Computed Young's modulus, lattice parameter a and longitudinal speed of sound for crystals with the cubic perovskite structure

The table below gives the Young's modulus, lattice parameter a and longitudinal speed of sound of 12 crystals with the cubic perovskite structure. All values were obtained from SevenNet-l3i5 calculations carried out in SevenNet.

```
crystal  Young's modulus (GPa)   a (Å)  longitudinal speed of sound (km/s)
YAlO3                   305.75  3.7190                                 8.3
SrTiO3                  249.12  3.9438                                 7.8
SrHfO3                  242.78  4.1406                                 6.3
PbTiO3                  221.95  3.9711                                 6.0
SrZrO3                  217.42  4.1973                                 7.3
NiBiO3                  187.88  3.8041                                 5.3
BaRuO3                  177.96  4.0639                                 6.0
GeSnO3                  173.90  4.0338                                 6.6
BaPbO3                  151.17  4.3575                                 4.8
RbNiF3                  108.01  4.1349                                 5.4
LaFeS3                   75.80  4.5266                                 5.2
KSnF3                    40.27  4.7078                                 4.3
```

Broadly speaking, the lattice parameter a and the Young's modulus move in opposite directions: where the former is larger, the latter is usually lower. The comparison of SrHfO3 with NiBiO3 runs counter to this trend. Although SrHfO3 has the larger lattice parameter a of the two (4.1406 Å against 3.8041 Å), its Young's modulus is higher (242.78 GPa against 187.88 GPa). The lattice parameter a of SrHfO3 (4.1406 Å) is close to that of RbNiF3 (4.1349 Å), whereas their Young's moduli differ appreciably (242.78 GPa and 108.01 GPa).